# Computed mean nearest-neighbour distance and formation energy of crystals that contain sulfur

For 7 crystals that contain sulfur, the mean nearest-neighbour distance and formation energy were calculated with PBE in CP2K and collected in the table below.

```
crystal	mean nearest-neighbour distance (Å)	formation energy (eV/atom)
W2SeS6O3 (Cmmm)	2.1208	-0.3406
ZnCd2SeS2 (Imm2)	2.4570	-0.7181
HfTi2PbS6 (P4/mmm)	2.5445	-0.7786
LiInS2 (Pmmm)	2.5625	-0.5919
CdHgTeS (Pmm2)	2.7078	-0.4265
MgSn2Se2S (P-3m1)	2.8794	-0.6532
CdPb3Te2S2 (P4/mmm)	3.0859	-0.3695
```

At the two ends of the range of formation energy stood W2SeS6O3 with -0.3406 eV/atom and HfTi2PbS6 with -0.7786 eV/atom. Knowing the formation energy of a crystal here gave no clear indication of its mean nearest-neighbour distance.